The table below lists the band gaps of 10 crystals that contain selenium, calculated with PBE in GPAW 26.7.0 with local orbitals. We did not relax the structures again. They had been relaxed earlier with r2SCAN. We did not compute the mean atomic mass. It was obtained from the chemical formula.

| crystal | mean atomic mass (u) | band gap (eV) |
|---|---|---|
| Be4TeSe3 (P-43m) | 50.07 | 3.6 |
| Mg7Zn2CdSe4S6 (P1) | 46.08 | 2.1 |
| Mg4TeSe3 (P-43m) | 57.72 | 2.1 |
| Mg2ZnCdSe2S2 (Cm) | 56.06 | 0.6 |
| Sc2GeTe2Se2 (I-4m2) | 82.24 | 0.5 |
| PbSe (rock salt) | 143.09 | 0.4 |
| Cs2Ta2Se3S3 (P3m1) | 96.08 | 0.3 |
| HgPt2Se3 (P-3m1) | 137.94 | 0.0 |
| GeBi2Te2Se2 (I-4m2) | 129.10 | 0.0 |
| MgCdHg8Se10 (P3m1) | 126.56 | 0.0 |

There was a general trend in the table for the mean atomic mass to be lower when the band gap was larger. PbSe and MgCdHg8Se10 went against the tendency. The band gap was larger for PbSe (0.4 eV) than for MgCdHg8Se10 (0.0 eV), while the mean atomic mass of PbSe (143.09 u) was higher than that of MgCdHg8Se10 (126.56 u).